This table contains 8 crystals of space group R-3m. For each, the band gap and effective hole mass were calculated with LDA+U in VASP. Before these calculations, all structures had been relaxed with r2SCAN.

```
crystal  band gap (eV)  hole mass (mₑ)
TaCuN2            0.66             0.3
TaAgN2            0.69             0.3
LiTaN2            1.23             0.3
HfTiO4            2.15             0.7
ZrHfO4            3.34             0.7
HfSiO4            1.57             0.9
HfSnO4            2.35             1.1
MgZnO2            2.75             1.2
```

Crystals with a larger effective hole mass tend to have a larger band gap. HfSnO4 and ZrHfO4 depart from this tendency. The effective hole mass of HfSnO4 is larger (1.1 mₑ against 0.7 mₑ), but its band gap is smaller (2.35 eV against 3.34 eV). The 3 crystals that contain tantalum have a mean effective hole mass of 0.3 mₑ, the others a mean of 0.9 mₑ.